Using VASP, I obtained the Young's modulus, longitudinal speed of sound, Debye temperature and density of 14 crystals that contain barium at the r2SCAN level. These calculated values are listed in the table.

```
crystal,Young's modulus (GPa),longitudinal speed of sound (km/s),elastic Debye temperature (K),density (g/cm³)
BaPb2 (CdI2 type),43.5,2.638,143.47,8.0
Ba2Ag2BiSb (P-6m2),65.5,3.311,201.55,7.0
Ba6GeSnO2 (Fm-3m),68.5,3.798,235.32,5.5
Ba2InSbO6 (P4/mmm),212.5,6.027,474.29,7.0
BaGe2PbO6 (Fm-3m),293.4,6.383,550.67,8.3
Ba2ZrPbO6 (P4/mmm),219.4,6.056,462.77,7.2
BaIn3 (Cu3Au type),54.3,3.134,194.39,6.4
Ba2NbAlO6 (Fm-3m),264.2,7.020,574.87,6.4
BaAgBi (P6_3/mmc),61.1,3.090,185.75,7.5
BaSrPb4 (P2_1/m),42.9,2.635,144.73,8.0
BaS2 (C2/c),38.7,3.913,212.35,3.7
BaSi2 (P4_332),94.9,5.095,340.00,4.2
BaSrNbAlO6 (F-43m),279.9,7.444,622.11,6.0
BaSi2 (P4_132),94.8,5.087,339.85,4.2
```

The Debye temperature and the longitudinal speed of sound broadly go together in this table. A higher Debye temperature usually comes with a higher longitudinal speed of sound. This does not hold for Ba6GeSnO2 and BaS2. Although Ba6GeSnO2 has the higher Debye temperature (235.32 K against 212.35 K), its longitudinal speed of sound (3.798 km/s) is lower than that of BaS2 (3.913 km/s). At 7.444 km/s, the longitudinal speed of sound of BaSrNbAlO6 is the highest in the table. The lowest longitudinal speed of sound, 2.635 km/s, belongs to BaSrPb4.